So what's in the table: 10 crystals of space group C2/m that contain oxygen, with density, formation energy, band gap and mean nearest-neighbour distance for each, worked out using r2SCAN in the unnamed plane-wave code. The calculations say nothing about whether each of these crystals can be made, and some of them exist only on paper.

| crystal | density (g/cm³) | formation energy (eV/atom) | band gap (eV) | mean nearest-neighbour distance (Å) |
|---|---|---|---|---|
| W2S3O3 | 5.03 | -1.21 | 0.00 | 2.00 |
| Al2NiCu3O6 | 5.47 | -1.84 | 0.00 | 1.85 |
| Mg3Zn2O5 | 4.98 | -2.40 | 3.54 | 2.10 |
| V2Mn2O7 | 3.94 | -2.43 | 0.54 | 1.79 |
| Ba6NO3F2 | 5.88 | -2.52 | 0.00 | 2.72 |
| Ba2TaBiO6 | 8.01 | -2.77 | 2.84 | 2.17 |
| MgTiO3 | 3.82 | -3.18 | 3.27 | 1.89 |
| Ba2YTaO6 | 7.05 | -3.48 | 4.09 | 2.18 |
| Ce3ZrO8 | 6.93 | -3.68 | 2.21 | 2.27 |
| ZrHfO4 | 6.51 | -3.73 | 4.69 | 2.06 |

The formation energy of Ce3ZrO8 is -3.68 eV/atom, that of ZrHfO4 is -3.73 eV/atom, so hardly any difference. Their band gap, though, is 2.21 eV versus 4.69 eV. Crystals with a higher formation energy mostly have a smaller band gap. It doesn't hold for Mg3Zn2O5 compared with Ce3ZrO8. Its formation energy is higher (-2.40 eV/atom against -3.68 eV/atom), yet its band gap, at 3.54 eV, is larger than that of Ce3ZrO8, at 2.21 eV.